# Minimum direct gap and ionisation energy for a set of sheets that contain sulfur

Listed here are 11 sheets that contain sulfur with their minimum direct gap and ionisation energy, each obtained from a PBE calculation in GPAW. Before these calculations, all structures were relaxed with LDA.

| crystal | minimum direct gap (eV) | ionisation energy (eV) |
|---|---|---|
| HfSeS | 0.740 | 5.69 |
| ZrSeS | 0.674 | 5.78 |
| WS2 | 1.995 | 5.69 |
| PtSeS | 1.741 | 5.85 |
| SnSeS | 1.151 | 6.08 |
| MoS2 | 1.838 | 5.92 |
| Pb2SeS | 1.370 | 4.19 |
| TaReS4 | 1.607 | 5.71 |
| Cd2SeS | 1.687 | 5.11 |
| SnS2 | 1.229 | 6.31 |
| Ge2SeS | 1.054 | 4.29 |

- Across these crystals, ionisation energy does not follow minimum direct gap in any obvious way.
- On average, the ionisation energy comes to 5.28 eV for the 7 crystals that contain selenium, against 5.91 eV for the rest.
- For ionisation energy, the range runs from 4.19 eV for Pb2SeS up to 6.31 eV for SnS2.